Density and volume per atom in a set of crystals of space group P4/nmm that contain rhodium

The table lists the density and volume per atom of 9 crystals of space group P4/nmm that contain rhodium. All values were calculated with PBE in VASP.

| crystal | density (g/cm³) | volume per atom (Å³) |
|---|---|---|
| NiRh | 10.674 | 12.570 |
| PtRh | 16.686 | 14.828 |
| CoRh | 10.671 | 12.592 |
| LuRh2As2 | 9.973 | 17.669 |
| NdRh2As2 | 8.970 | 18.508 |
| AgRh | 11.023 | 15.876 |
| RhIr | 17.155 | 14.283 |
| LaRh2As2 | 8.703 | 18.873 |
| CeRh2As2 | 8.993 | 18.309 |

The table shows a tendency. The volume per atom mostly falls as the density grows. PtRh and NiRh form an exception. PtRh has the higher density of the two, with 16.686 g/cm³ against 10.674 g/cm³. Its volume per atom, however, is larger, with 14.828 Å³ against 12.570 Å³.

For PtRh, the mean atomic mass is 149 u. For NiRh, it is 81 u. This gap in mass makes PtRh denser, even with its larger volume per atom. Density is simply mean atomic mass over volume per atom. Consider the 4 crystals that contain arsenic. Their density has a mean of 9.160 g/cm³. The other crystals have a mean density of 13.242 g/cm³. RhIr has the highest density in the table, at 17.155 g/cm³. LaRh2As2 has the lowest, at 8.703 g/cm³.